Crystals that contain oxygen: density, mean nearest-neighbour distance and maximum zone-centre phonon frequency without LO shift

The table lists 16 crystals that contain oxygen together with their density, mean nearest-neighbour distance and maximum zone-centre phonon frequency without LO shift, as calculated with rigid-ion Morse in LAMMPS.

```
crystal,structure,density (g/cm³),mean nearest-neighbour distance (Å),"max. phonon at Γ, no LO shift (cm⁻¹)"
TiSiGeO6,P2,2.7,1.66,1052.42
TiSiO4,Ima2,1.7,1.66,1017.32
TiSiO4,P-3m1,1.9,1.68,1112.82
SnSiO4,Fmmm,2.5,1.71,1006.28
Mg3NiSi2O8,Pmc2_1,3.6,1.74,912.78
TiO2,P3_121,2.3,1.78,951.70
Si3SnO8,Cmmm,5.0,1.83,995.75
SrTiAl2O6,R32,4.5,1.88,868.02
Li2Sn2O5,Ccc2,3.9,1.91,877.93
Ca2Zn5O7,R3m,4.6,1.99,720.51
BaZrAl2O6,P4/mmm,6.0,2.00,883.09
Mg2ZrSnO6,I4/m,4.8,2.09,987.48
BaCaTiSnO6,I-4,5.7,2.12,846.75
Ba2Sn3O8,C2/m,5.9,2.13,739.25
Mn3Co2O5,R-3m,5.8,2.17,636.27
Ba2SrZr3O9,Cmmm,5.9,2.26,892.37
```

Where the mean nearest-neighbour distance is larger, the density is usually higher too. Mn3Co2O5 and BaZrAl2O6 go against this. The mean nearest-neighbour distance of Mn3Co2O5 is larger (2.17 Å versus 2.00 Å), but its density, 5.8 g/cm³, is lower than the 6.0 g/cm³ of BaZrAl2O6.